Calculated defect formation energy, outward shift of the neighbours, density of states near the Fermi level and maximum shift of a host atom of point defects in crystals that contain copper

Here we consider 12 point defects in crystals that contain copper and report their defect formation energy, outward shift of the neighbours, density of states near the Fermi level and maximum shift of a host atom, which were calculated at the PBE level with Quantum ESPRESSO.

```
crystal    crystal structure                                                                               defect  defect formation energy (eV)  mean outward shift of neighbours (Å)  DOS within 0.4 eV of the Fermi level (states/eV per atom)  max. shift of a host atom (Å)
Al3CuPt                 P3m1                                                         Pt vacancy, cell of 29 atoms                         3.058                                -0.065                                                        0.2                          0.159
CaCuO2                P4/mmm                                                          O vacancy, cell of 31 atoms                         2.241                                -0.061                                                        0.2                          0.150
Zr2CuOs               P4/mmm                                                         Os vacancy, cell of 31 atoms                         1.453                                -0.065                                                        0.8                          0.068
Cr2CuS4               spinel                                                         Cu vacancy, cell of 27 atoms                         1.215                                -0.048                                                        0.4                          0.098
Al4CuRh                 I422                                                         Cu vacancy, cell of 23 atoms                         1.104                                -0.039                                                        0.4                          0.046
LiCu3                 I4/mmm  Cu vacancy (site 2 of 2), −0.5% biaxial strain in the (110) plane, cell of 31 atoms                         0.937                                -0.008                                                        0.3                          0.125
SrCu5                 P6/mmm   Cu vacancy (6-fold site), +3% biaxial strain in the (0001) plane, cell of 35 atoms                         0.692                                 0.007                                                        0.4                          0.126
Cd5Cu2              P6_3/mmc                                          Cu vacancy (12-fold site), cell of 27 atoms                         0.326                                -0.006                                                        0.3                          0.245
CuPt                    R-3m                                                  Cu-on-Pt antisite, cell of 32 atoms                        -0.085                                -0.025                                                        0.5                          0.027
CoNiCu                  P3m1                                                  Ni-on-Co antisite, cell of 27 atoms                        -0.123                                 0.004                                                        1.1                          0.011
SrCaCu2O4             P4/mmm                                                  Ca-on-Sr antisite, cell of 32 atoms                        -0.148                                -0.069                                                        0.2                          0.072
CuIrMo6               P4/mmm                          Ir-on-Mo antisite (next to 4 Cu and 8 Mo), cell of 32 atoms                        -0.686                                -0.025                                                        0.8                          0.092
```

The density of states near the Fermi level and the maximum shift of a host atom broadly move in opposite directions: where the density of states near the Fermi level is higher, the maximum shift of a host atom is usually smaller. Not every pair follows this pattern. Although the Cu vacancy in SrCu5 has a higher density of states near the Fermi level than the Ca-on-Sr antisite in SrCaCu2O4, 0.4 states/eV per atom versus 0.2 states/eV per atom, its maximum shift of a host atom of 0.126 Å is larger than that of the Ca-on-Sr antisite in SrCaCu2O4, which is 0.072 Å. Of all entries, the Cu vacancy in Cd5Cu2 shows the largest maximum shift of a host atom and the Ni-on-Co antisite in CoNiCu the smallest.

Throughout, the defects are neutral, and the energies assume that atoms are exchanged with the pure elements.